# Results for crystals of space group Cmmm: density, Young's modulus and transverse speed of sound

The following table gives the density, Young's modulus and transverse speed of sound of 10 crystals of space group Cmmm. Every value in it was calculated with PET-OMAD-S in UPET.

```
crystal    density (g/cm³)  Young's modulus (GPa)  transverse speed of sound (km/s)
Li5Mg3                 1.1                   29.7                             3.224
Li7Ge2                 2.4                   58.1                             3.170
Pt4SiGe               15.4                  141.2                             1.819
HfNbAl6                5.5                  205.5                             3.950
AlMo                   6.9                  206.7                             3.386
TiTaAl6                5.2                  209.1                             4.106
TaMo3                 12.3                  221.2                             2.587
ScAlGa2N4              5.8                  342.9                             4.895
WMoSi4                 8.1                  390.3                             4.492
V4C3O                  6.0                  400.3                             5.149
```

Of the crystals in the table, V4C3O has the highest transverse speed of sound (5.149 km/s) and Pt4SiGe the lowest (1.819 km/s). Broadly, I see transverse speed of sound and Young's modulus rising and falling together here, in the sense that a higher transverse speed of sound tends to come with a higher Young's modulus. I would point to HfNbAl6 and TaMo3 as a case that goes against this. Although HfNbAl6 has the higher transverse speed of sound (3.950 km/s, compared with 2.587 km/s), its Young's modulus (205.5 GPa) is lower than that of TaMo3 (221.2 GPa). Another exception I want to point out is Li5Mg3 against Pt4SiGe: Li5Mg3 has the higher transverse speed of sound (3.224 km/s versus 1.819 km/s), but its Young's modulus of 29.7 GPa is lower than the 141.2 GPa of Pt4SiGe.